Computed values: density and mean nearest-neighbour distance of crystals that contain tellurium

Calculations with r2SCAN in VASP 6.6.1 gave the density and mean nearest-neighbour distance of 15 crystals that contain tellurium. These values are collected in the table. Mean atomic mass depends only on the formula. It is not a result of the calculations.

```
crystal             mean atomic mass (u)  density (g/cm³)  mean nearest-neighbour distance (Å)
CdHg3Te3Se (Cm)                   146.99            7.190                               2.7691
Cu2HgGeTe4 (I-42m)                113.84            6.591                               2.6128
MgTe2 (R-3m)                       93.17            4.697                               2.8398
SnTe2 (Fd-3m)                     124.64            6.144                               2.9677
AlAgTe2 (P-42_1m)                  97.51            6.216                               2.7811
Hg3TeSe2 (P-3m1)                  147.89            9.726                               2.9079
GeSnTe4 (Cmc2_1)                  116.96            5.873                               2.7681
MgCd2Hg3Te6 (P3m1)                134.71            6.365                               2.8311
SnTe (zinc blende)                123.16            4.440                               3.1044
Ge3TeSe2 (P2/m)                    83.91            5.891                               2.8456
Tl2CdGeTe4 (I-42m)                138.03            6.962                               2.8871
Ca3MgTe8 (R-3)                     97.11            4.682                               2.8920
Mg4HgTe5 (I-4)                     93.58            4.563                               2.7988
IrTe2 (Pa-3)                      149.14           10.790                               2.6828
Mg2ZnCdTeSO2 (Pm)                  52.26            4.590                               2.1537
```

- Crystals with a higher density mostly have a higher mean atomic mass as well.
- Ge3TeSe2 and SnTe break the tendency. With 5.891 g/cm³, the density of Ge3TeSe2 is higher than the 4.440 g/cm³ of SnTe. Its mean atomic mass, 83.91 u, is lower than the 123.16 u of SnTe.
- Density is mean atomic mass divided by volume per atom. SnTe has the higher mean atomic mass. Its volume per atom is also larger, 46.1 Å³ against 23.7 Å³ for Ge3TeSe2. The volume difference is large enough to make SnTe the less dense crystal.
- The density is almost equal for Mg4HgTe5 (4.563 g/cm³) and Mg2ZnCdTeSO2 (4.590 g/cm³). The mean atomic mass is not: 93.58 u for Mg4HgTe5, 52.26 u for Mg2ZnCdTeSO2.
- The crystals that contain magnesium number 5. They have a mean density of 4.979 g/cm³. For the rest it is 6.982 g/cm³.
- For IrTe2, the density is 10.790 g/cm³. No other crystal here reaches that. At the other end stands SnTe, with 4.440 g/cm³.